# Films that contain aluminium compared by ionisation energy, electron affinity and band gap

For 18 films that contain aluminium, the table gives the ionisation energy, electron affinity and band gap that PBEsol calculations in SIESTA 5.4.2 yield. Before these calculations, the crystal structures were relaxed with r2SCAN.

| crystal | crystal structure | film | ionisation energy (eV) | electron affinity (eV) | band gap (eV) |
|---|---|---|---|---|---|
| K2NaAlF6(110) | Fm-3m | 11.5 Å | 7.330 | 1.5 | 5.8 |
| AlN(110) | zinc blende | 12.4 Å | 5.648 | 2.9 | 2.8 |
| Al2CO(11-20) | P-6m2 | 5.2 Å | 4.821 | 3.0 | 1.8 |
| SrAlSnH(11-20) | P3m1 | 8.9 Å | 3.710 | 3.3 | 0.4 |
| Al3GaBiAs3(11-20) | R3m | 4.1 Å | 5.165 | 3.5 | 1.7 |
| AlGa2N3(100) | Cmc2_1 | 14.2 Å | 5.899 | 3.5 | 2.4 |
| AlGaInAs3(11-20) | P3m1 | 4.2 Å | 5.356 | 3.5 | 1.8 |
| Al4Sb3As(11-20) | R3m | 4.3 Å | 5.183 | 3.5 | 1.6 |
| Al2SbP(11-20) | P3m1 | 18.4 Å | 4.481 | 3.8 | 0.7 |
| Al3AsPN(010) | Imm2 | 7.4 Å | 4.664 | 4.0 | 0.7 |
| AlGa3InP5(11-20) | R3m | 7.8 Å | 5.283 | 4.0 | 1.3 |
| AlGa2As2P(010) | Cm | 7.9 Å | 5.198 | 4.1 | 1.1 |
| AlBSbN(11-20) | P3m1 | 6.8 Å | 4.353 | 4.1 | 0.3 |
| InAlN2(11-20) | R3m | 6.6 Å | 5.184 | 4.1 | 1.0 |
| Al2In2P3N(11-20) | P3m1 | 5.8 Å | 5.259 | 4.2 | 1.0 |
| AlGaIn4N6(010) | Cm | 10.2 Å | 5.051 | 4.3 | 0.7 |
| AlAs(110) | zinc blende | 10.0 Å | 5.279 | 4.5 | 0.8 |
| AlGaAsP(010) | Cm | 5.9 Å | 5.287 | 4.9 | 0.4 |

The band gap and the electron affinity tend to move in opposite directions: a larger band gap usually comes with a smaller electron affinity. Compare AlGa2As2P(010) with SrAlSnH(11-20): the band gap is 1.1 eV for AlGa2As2P(010) and 0.4 eV for SrAlSnH(11-20), while the electron affinity is 4.1 eV and 3.3 eV. So the crystal with the larger band gap here has the larger electron affinity.